We calculate the density of states near the Fermi level and Fermi velocity of 12 crystals that contain copper with revPBE, using SIESTA 5.4.2, and collect the results in the table below. A relaxation with PBEsol precedes these calculations and fixes the structures. The mean atomic mass does not come from the calculations. It follows from the formula.

| crystal | DOS within 0.2 eV of the Fermi level (states/eV per atom) | mean atomic mass (u) | mean Fermi velocity (×10⁵ m/s) |
|---|---|---|---|
| NiCu3 (P-6m2) | 0.5 | 62 | 5.47 |
| In2CoCu (P-6m2) | 0.6 | 88 | 3.57 |
| CoCu2 (CdI2 type) | 0.7 | 62 | 4.04 |
| CoNiCuMo (I-4m2) | 0.8 | 69 | 2.87 |
| CuAg2Ru (P3m1) | 0.8 | 95 | 4.08 |
| CoCuRhMo (I-4m2) | 0.8 | 80 | 3.03 |
| CoCuAg2 (P2/m) | 0.9 | 85 | 3.10 |
| CoCuPt2 (Pmmm) | 0.9 | 128 | 3.53 |
| CoCuAgMo (F-43m) | 1.0 | 82 | 2.01 |
| TiCu2W (P4/mmm) | 1.0 | 90 | 3.35 |
| NiCu (C2/m) | 1.0 | 61 | 2.43 |
| Ti2CoCu (P4/mmm) | 1.1 | 55 | 2.71 |

The Fermi velocity is highest for NiCu3, at 5.47 ×10⁵ m/s, and lowest for CoCuAgMo, at 2.01 ×10⁵ m/s. The table shows a tendency for the Fermi velocity to decrease as the density of states near the Fermi level increases. TiCu2W departs from this tendency. Its density of states near the Fermi level is higher than that of CoNiCuMo (1.0 states/eV per atom against 0.8 states/eV per atom), but its Fermi velocity is higher (3.35 ×10⁵ m/s against 2.87 ×10⁵ m/s). A further exception appears for CoCuPt2 and CoCuRhMo. Although CoCuPt2 has the higher density of states near the Fermi level, with 0.9 states/eV per atom against 0.8 states/eV per atom for CoCuRhMo, the calculation gives CoCuPt2 a Fermi velocity of 3.53 ×10⁵ m/s, which is higher than the 3.03 ×10⁵ m/s of CoCuRhMo. Averaging over the 3 crystals that contain molybdenum, we obtain a Fermi velocity of 2.64 ×10⁵ m/s. The remaining crystals average 3.59 ×10⁵ m/s.